## Crystals that contain oxygen: density, mean nearest-neighbour distance and band gap

Listed here are 7 crystals that contain oxygen with their density, mean nearest-neighbour distance and band gap, calculated with r2SCAN+D4 in the unnamed plane-wave code.

| crystal | density (g/cm³) | mean nearest-neighbour distance (Å) | band gap (eV) |
|---|---|---|---|
| Be4S3O (P-43m) | 2.54 | 1.8769 | 3.0 |
| Cu4SO (P-43m) | 5.35 | 1.8796 | 1.4 |
| Ag2O3 (Fdd2) | 7.12 | 1.9791 | 0.7 |
| SrCd2O3 (Immm) | 6.74 | 2.2792 | 0.5 |
| Ba2LuCu3O6 (P4/mmm) | 7.08 | 2.0608 | 0.0 |
| SrCu2O3 (Pmmn) | 5.58 | 2.0039 | 0.0 |
| Te2H3C4NO (P-1) | 3.46 | 1.3644 | 0.0 |

- The mean nearest-neighbour distance and the density tend to rise together.
- The tendency does not hold for SrCd2O3 and Ag2O3. Although the mean nearest-neighbour distance of SrCd2O3 is larger (2.2792 Å against 1.9791 Å), its density is lower (6.74 g/cm³ against 7.12 g/cm³).
- The mean nearest-neighbour distance is largest for SrCd2O3 and smallest for Te2H3C4NO.
- Be4S3O and Cu4SO have nearly the same mean nearest-neighbour distance, 1.8769 Å and 1.8796 Å. Their densities differ clearly, 2.54 g/cm³ against 5.35 g/cm³.